This entry collects the volume per atom and density of 11 crystals that contain magnesium. The values are results of PBE calculations performed with VASP. The column of mean atomic mass is derived from the chemical formulae rather than from the calculations.

```
crystal,structure,mean atomic mass (u),volume per atom (Å³),density (g/cm³)
Mg2B3,R-3m,16.2,11.3,2.371
Mg3B,I4/mmm,20.9,16.9,2.060
Mg3C,Fm-3m,21.2,17.0,2.075
Mg2GeN3,R-3m,27.2,10.4,4.332
MgTiN,P-6m2,28.7,13.6,3.510
Mg13Cu3,Cm,31.7,20.0,2.631
Mg2CdS3,P-1,42.9,18.9,3.770
Mg3Cd2S5,P-1,45.8,19.2,3.953
Mg5Te2,P6/mmm,53.8,26.5,3.376
Y3Mg2I2,P6/mmm,81.3,39.6,3.413
MgZn3Te4,C2,91.4,30.8,4.929
```

At the upper end of the range in volume per atom stands Y3Mg2I2, with 39.6 Å³. At the lower end stands Mg2GeN3, with 10.4 Å³. Crystals with a larger volume per atom tend, on the whole, to have a higher mean atomic mass as well. The tendency does not hold for Mg3B and Mg2GeN3. With a volume per atom of 16.9 Å³, Mg3B lies above Mg2GeN3 at 10.4 Å³, yet the mean atomic mass of Mg3B is lower, with 20.9 u against 27.2 u.